Below are 13 crystals of three elements. For each, the bulk modulus, mean nearest-neighbour distance and density were calculated with PET-OMAD-S, using UPET 0.3.1.

<table>
<tr><th>crystal</th><th>structure</th><th>bulk modulus (GPa)</th><th>mean nearest-neighbour distance (Å)</th><th>density (g/cm³)</th></tr>
<tr><td>TaMoN2</td><td>P-6m2</td><td>331.2</td><td>2.189</td><td>12.3</td></tr>
<tr><td>Ta3PC2</td><td>R32</td><td>241.3</td><td>2.316</td><td>12.9</td></tr>
<tr><td>TiTaW2</td><td>P4/mmm</td><td>205.6</td><td>2.753</td><td>15.4</td></tr>
<tr><td>WSnO4</td><td>Cmmm</td><td>187.6</td><td>2.008</td><td>8.5</td></tr>
<tr><td>Zr3TiO8</td><td>C222</td><td>179.9</td><td>2.005</td><td>4.6</td></tr>
<tr><td>Cd2SnSe3</td><td>I4/mmm</td><td>63.5</td><td>2.813</td><td>6.8</td></tr>
<tr><td>MgAgSn</td><td>half-Heusler</td><td>60.1</td><td>2.790</td><td>6.2</td></tr>
<tr><td>CaGe2Sn</td><td>P4/mmm</td><td>56.5</td><td>3.085</td><td>5.8</td></tr>
<tr><td>La3ZnAg2</td><td>P-3m1</td><td>52.5</td><td>3.210</td><td>7.4</td></tr>
<tr><td>MgZn4Te5</td><td>R3m</td><td>45.3</td><td>2.642</td><td>5.3</td></tr>
<tr><td>Ca3Tl2Cd</td><td>P-3m1</td><td>35.3</td><td>3.273</td><td>6.5</td></tr>
<tr><td>NaLi7Se4</td><td>P-43m</td><td>32.3</td><td>2.599</td><td>2.9</td></tr>
<tr><td>NaLiSe</td><td>half-Heusler</td><td>29.6</td><td>2.785</td><td>2.7</td></tr>
</table>

A trend is visible. Crystals with a higher density mostly show a higher bulk modulus. Not every pair follows this. La3ZnAg2 has a density of 7.4 g/cm³, and Zr3TiO8 one of 4.6 g/cm³. The bulk modulus of La3ZnAg2 is lower, however, at 52.5 GPa compared with 179.9 GPa. TiTaW2 and TaMoN2 also run against the tendency. With 15.4 g/cm³, the density of TiTaW2 is higher than the 12.3 g/cm³ of TaMoN2. The bulk modulus of TiTaW2, at 205.6 GPa, is lower than that of TaMoN2, at 331.2 GPa. The bulk modulus spans a range from 29.6 GPa for NaLiSe to 331.2 GPa for TaMoN2. On average, the bulk modulus is 259.4 GPa for the 3 crystals that contain tantalum, and 74.3 GPa for the rest.